Calculated formation energy, elastic constant C11 and elastic constant C12 of crystals that contain selenium

In this example we computed the formation energy, elastic constant C11 and elastic constant C12 of 8 crystals that contain selenium. Every calculation used PBE+D3 and was run in CP2K.

```
crystal	formation energy (eV/atom)	C11 (GPa)	C12 (GPa)
In2SeS (P-6m2)	-0.592	67	22.9
Cd2Hg2SeS3 (P3m1)	-0.433	74	48.3
Bi2Se3 (R-3m)	-0.399	84	22.0
BiSbSe3 (R3m)	-0.330	87	22.4
LiSbSe2 (R-3m)	-0.666	90	25.8
Sb2Se3 (R-3m)	-0.260	90	22.9
Ga2SeS (P-6m2)	-0.695	100	25.6
GeSeS (P3m1)	-0.203	130	37.0
```

The highest formation energy in the table belonged to GeSeS, with -0.203 eV/atom, and the lowest to Ga2SeS, with -0.695 eV/atom. We also compared the elastic constant C11 with the formation energy, but in this table the two showed no clear relation.